**Table of mean nearest-neighbour distance and density of states near the Fermi level for crystals that contain niobium**

This section reports mean nearest-neighbour distance and density of states near the Fermi level of 8 crystals that contain niobium, computed with PBEsol in Quantum ESPRESSO. Mean atomic masses follow from the formula of each crystal and are not results of the calculations.

| crystal | structure | mean nearest-neighbour distance (Å) | mean atomic mass (u) | DOS within 0.2 eV of the Fermi level (states/eV per atom) |
|---|---|---|---|---|
| KSrNbSbO6 | F-43m | 2.17 | 43.7 | 0.16 |
| NbC | Pm-3m | 2.17 | 52.5 | 1.04 |
| TaNb2P3 | P-3m1 | 2.51 | 76.6 | 0.68 |
| Nb3In | Pm-3n | 2.71 | 98.4 | 1.55 |
| Nb2VN3 | P-6m2 | 2.15 | 46.5 | 0.14 |
| TiNbN2 | I4_1/amd | 2.12 | 42.2 | 0.45 |
| Nb3CN2 | Immm | 2.17 | 53.1 | 0.41 |
| Nb4CN3 | Pmmm | 2.19 | 53.2 | 0.47 |

Crystals with a higher mean atomic mass tend to have a larger mean nearest-neighbour distance as well, though not in every case. A counterexample is Nb2VN3 against KSrNbSbO6: its mean atomic mass is higher (46.5 u against 43.7 u), but its mean nearest-neighbour distance of 2.15 Å is smaller than the 2.17 Å of KSrNbSbO6. The mean nearest-neighbour distance ranges from 2.12 Å for TiNbN2 to 2.71 Å for Nb3In.